This table collects calculated net spin moment per atom and density of states near the Fermi level for 6 crystals of the NiAs type. The calculations used r2SCAN and were carried out in the unnamed plane-wave code. The mean atomic mass is computed from the formula and is not an output of the calculations.

| crystal | mean atomic mass (u) | net moment per atom (μB) | DOS within 0.2 eV of the Fermi level (states/eV per atom) |
|---|---|---|---|
| CoSn | 89 | 0.513 | 0.85 |
| TiCu | 56 | 0.587 | 0.96 |
| FeTe | 92 | 1.404 | 0.87 |
| VSe | 65 | 1.495 | 0.09 |
| CrS | 42 | 1.988 | 0.42 |
| CrTe | 90 | 2.000 | 0.37 |

There is an inverse tendency: where the density of states near the Fermi level is higher, the net spin moment per atom is usually smaller. The tendency does not hold for TiCu and CoSn. Although TiCu has a higher density of states near the Fermi level (0.96 states/eV per atom against 0.85 states/eV per atom), its net spin moment per atom is larger (0.587 μB against 0.513 μB). The largest and smallest values of net spin moment per atom are found for CrTe (2.000 μB) and CoSn (0.513 μB) respectively.